A data brief on crystals that contain selenium: elastic constant C13 and Debye temperature

The elastic constant C13 and Debye temperature shown for the following 16 crystals that contain selenium were obtained by calculation, with WC as the method and SIESTA 5.4.2 as the code.

| crystal | structure | C13 (GPa) | elastic Debye temperature (K) |
|---|---|---|---|
| Hg2SeS | R-3m | 74.5 | 197.56 |
| Cu2HgSiSe4 | I-42m | 66.9 | 218.74 |
| InAgSe2 | R-3m | 60.0 | 222.96 |
| BaAu2Se2 | I4/mmm | 56.3 | 162.20 |
| Cd2PbSe2S | P-3m1 | 54.5 | 239.28 |
| MgZn2Se3 | I-4m2 | 47.8 | 240.80 |
| BaCu2Se2 | I4/mmm | 47.5 | 222.45 |
| BaAg2Se2 | I4/mmm | 41.8 | 210.35 |
| Al2GaInSe6 | R3 | 41.5 | 286.37 |
| ZnAlPSe | R3m | 40.2 | 369.40 |
| Zn2TeSe | R3m | 37.6 | 231.39 |
| ZnAlSbSe | R3m | 32.5 | 264.06 |
| NaLiCu2Se2 | P4mm | 29.4 | 257.11 |
| SrSe2 | I4/mcm | 24.9 | 250.96 |
| BaLi2Se2 | I4/mmm | 24.5 | 277.59 |
| NaSbSe2 | R-3m | 24.1 | 242.49 |

On the whole, the Debye temperature and the elastic constant C13 move in opposite directions: a higher Debye temperature mostly goes with a lower elastic constant C13. Compare ZnAlPSe with NaSbSe2: the Debye temperature is 369.40 K for ZnAlPSe and 242.49 K for NaSbSe2, so ZnAlPSe has the higher Debye temperature. Its elastic constant C13, however, is higher, 40.2 GPa against 24.1 GPa.